The following table holds volume per atom, density and degree of spin polarisation near the Fermi level of 11 crystals that contain tin, as computed with r2SCAN in VASP. The mean atomic mass is not a calculated result. It follows directly from the formula.

| crystal | structure | volume per atom (Å³) | mean atomic mass (u) | density (g/cm³) | degree of spin polarisation (%) |
|---|---|---|---|---|---|
| MnPt2Sn | Heusler | 16.54 | 140.95 | 14.15 | 10.40 |
| InNi3Pd3Sn | Pmm2 | 15.84 | 91.11 | 9.55 | 38.97 |
| Co2Sn | P6_3/mmc | 13.75 | 78.86 | 9.52 | 77.19 |
| MnCu2Sn | Cmcm | 15.01 | 75.19 | 8.32 | 32.95 |
| PrLuSn6 | P4/mmm | 25.95 | 128.52 | 8.22 | 36.62 |
| CuSnO3 | R32 | 11.30 | 46.05 | 6.77 | 100.00 |
| BaFe2SnO6 | P4/mmm | 11.71 | 46.37 | 6.57 | 36.02 |
| Sr2RuSnO6 | P4/mmm | 12.88 | 49.10 | 6.33 | 91.85 |
| Sr2CrSnO6 | Fm-3m | 12.32 | 44.19 | 5.96 | 100.00 |
| V3Ge4Sn | P-43m | 24.25 | 70.26 | 4.81 | 98.29 |
| NiCu2SnS4 | I-4 | 19.04 | 54.09 | 4.72 | 67.84 |

The table shows the mean atomic mass mostly running against the degree of spin polarisation near the Fermi level: higher degree of spin polarisation near the Fermi level, lower mean atomic mass. Co2Sn and BaFe2SnO6 do not fit the tendency. With the higher degree of spin polarisation near the Fermi level (77.19 % against 36.02 %), Co2Sn still has the higher mean atomic mass (78.86 u against 46.37 u). We split the table: 4 crystals contain oxygen and average 81.97 % for the degree of spin polarisation near the Fermi level, the remaining ones 51.75 %.